This table summarises the band gaps of 10 crystals of space group Cmmm that contain oxygen. The values are not measured but were calculated with LDA in SIESTA. The crystal structures had been relaxed beforehand with PBEsol. Unlike the other quantities, the mean atomic mass is not calculated but derived from the chemical formula.

<table>
<tr><th>crystal</th><th>mean atomic mass (u)</th><th>band gap (eV)</th></tr>
<tr><td>PtRhO4</td><td>60</td><td>0.000</td></tr>
<tr><td>NbWO4</td><td>57</td><td>0.000</td></tr>
<tr><td>HfTa3O8</td><td>71</td><td>0.000</td></tr>
<tr><td>RhIrO4</td><td>60</td><td>0.000</td></tr>
<tr><td>CrPbO4</td><td>54</td><td>0.000</td></tr>
<tr><td>K3TaNb2O9</td><td>42</td><td>1.541</td></tr>
<tr><td>Li3TaNb2O9</td><td>35</td><td>1.649</td></tr>
<tr><td>Na3TaNb2O9</td><td>39</td><td>1.661</td></tr>
<tr><td>MgTa2O6</td><td>54</td><td>2.441</td></tr>
<tr><td>ZrHf2TiO8</td><td>52</td><td>2.483</td></tr>
</table>

As a rule, though with some exceptions, the crystals with a larger band gap are those with a lower mean atomic mass. One departure concerns ZrHf2TiO8 and Li3TaNb2O9. With a band gap of 2.483 eV, ZrHf2TiO8 exceeds Li3TaNb2O9 (1.649 eV), while its mean atomic mass, at 52 u, is higher than that of Li3TaNb2O9, at 35 u. Separating out the 5 crystals that contain tantalum gives a mean band gap of 1.458 eV for this group and 0.497 eV for the others. In the series Li3TaNb2O9 1.649 eV, Na3TaNb2O9 1.661 eV, K3TaNb2O9 1.541 eV, a single element is replaced by the next one down its group, but the band gap neither rises nor falls consistently. With LDA, calculated band gaps tend to fall below the measured values.